Below are density and volume per atom for 20 crystals that contain tellurium. The values come from optB88-vdW calculations run in CP2K. Mean atomic masses come from the formulas, not from the calculations.

```
crystal             density (g/cm³)  mean atomic mass (u)  volume per atom (Å³)
Ba2Bi2Te5 (P-3m1)             6.054                147.85                40.552
PbTe (rock salt)              7.545                167.40                36.845
Bi4Te5Se (R-3m)               7.226                155.29                35.687
Na2Cd3Te4 (P-43m)             4.632                 99.29                35.596
InAuTe2 (I-42d)               6.722                141.75                35.016
Ge2Bi2Te5 (Cm)                6.377                133.47                34.755
SnSb2Te4 (R-3m)               5.975                124.66                34.647
GeSnTe2 (Pmn2_1)              5.680                111.63                32.637
Zr2Te3Se (P3m1)               5.806                107.37                30.707
GeSnTeSe (Pm)                 5.394                 99.48                30.625
Ge2Te (P2_1/m)                5.135                 90.95                29.415
GaCuTe2 (I-42d)               5.576                 97.12                28.919
Mg2Cd2TeS3 (R3m)              3.801                 62.15                27.149
TeSe3 (R-3c)                  5.851                 91.13                25.861
W2Te3Se (P3m1)                8.954                138.24                25.638
WMoTe3S (P3m1)                7.793                115.77                24.670
HfW3Te2Se6 (P-6m2)            8.498                121.59                23.758
Rb2TeBrF6 (Fm-3m)             3.470                 49.24                23.563
Nb2W2TeSe7 (Pm)               7.427                102.82                22.991
PdTe (NiAs type)              8.487                117.01                22.893
```

Sorting by density brings out a trend. A higher density generally means a higher mean atomic mass. Against the trend, WMoTe3S has a higher density than Ba2Bi2Te5, 7.793 g/cm³ against 6.054 g/cm³, and a mean atomic mass that is lower, 115.77 u against 147.85 u. Ba2Bi2Te5 is less dense than WMoTe3S even though its atoms are heavier. They take up more room: 40.552 Å³ per atom against 24.670 Å³. Density is mean atomic mass over volume per atom, so this accounts for the difference. Split the table into the 4 crystals that contain tungsten and the rest. The mean density is 8.168 g/cm³ in the first group and 5.858 g/cm³ in the second. W2Te3Se has the highest density in the table, 8.954 g/cm³. Rb2TeBrF6 has the lowest, 3.470 g/cm³.